## Computed surface energy, work function and mean nearest-neighbour distance of selected films that contain nickel

Listed here are 17 films that contain nickel together with their surface energy, work function and mean nearest-neighbour distance, each obtained from a PBE calculation in Quantum ESPRESSO.

| crystal | crystal structure | film | surface energy (J/m²) | work function (eV) | mean nearest-neighbour distance (Å) |
|---|---|---|---|---|---|
| MnInNi2(110) | Heusler | 6.4 Å | 1.33 | 4.51 | 2.54 |
| CoNiSi4(101) | P4/mmm | 6.2 Å | 1.25 | 4.99 | 2.29 |
| LaNiBN(001) | P4/nmm | 22.4 Å | 0.82 | 2.18 | 1.91 |
| NiPd(100) | C2/m | 4.3 Å | 1.52 | 5.08 | 2.52 |
| BeFeNi2(110) | P4/mmm | 7.2 Å | 2.41 | 4.76 | 2.29 |
| MnFeNiPd(100) | Ama2 | 6.5 Å | 1.53 | 4.52 | 2.52 |
| AlNi(110) | CsCl type | 4.1 Å | 1.63 | 4.76 | 2.48 |
| NiRu(101) | P4/mmm | 4.2 Å | 1.94 | 5.15 | 2.48 |
| BaCoNiAs2(100) | I-4m2 | 4.0 Å | 0.71 | 4.25 | 2.46 |
| Ni2B(101) | I4/mcm | 6.5 Å | 2.26 | 4.85 | 2.02 |
| Ni2SiGe(010) | Pmc2_1 | 17.2 Å | 1.89 | 4.35 | 2.31 |
| CoNiRu(11-20) | P3m1 | 6.5 Å | 2.36 | 4.49 | 2.42 |
| Li2NiAuO4(100) | I-4m2 | 10.8 Å | 0.15 | 4.98 | 1.98 |
| Zr2HfAl3Ni3(010) | Amm2 | 5.9 Å | 2.12 | 3.64 | 2.54 |
| NiPdGe2(100) | Pmn2_1 | 7.1 Å | 1.18 | 4.47 | 2.39 |
| NiPdTeSe(11-20) | P3m1 | 4.0 Å | 0.28 | 4.52 | 2.43 |
| FeCoNi(100) | I4mm | 5.0 Å | 2.36 | 4.44 | 2.39 |

NiRu(101) and BaCoNiAs2(100) have nearly the same mean nearest-neighbour distance, 2.48 Å and 2.46 Å, but clearly different surface energies, 1.94 J/m² and 0.71 J/m². No clear connection between the mean nearest-neighbour distance and the surface energy can be seen among these crystals.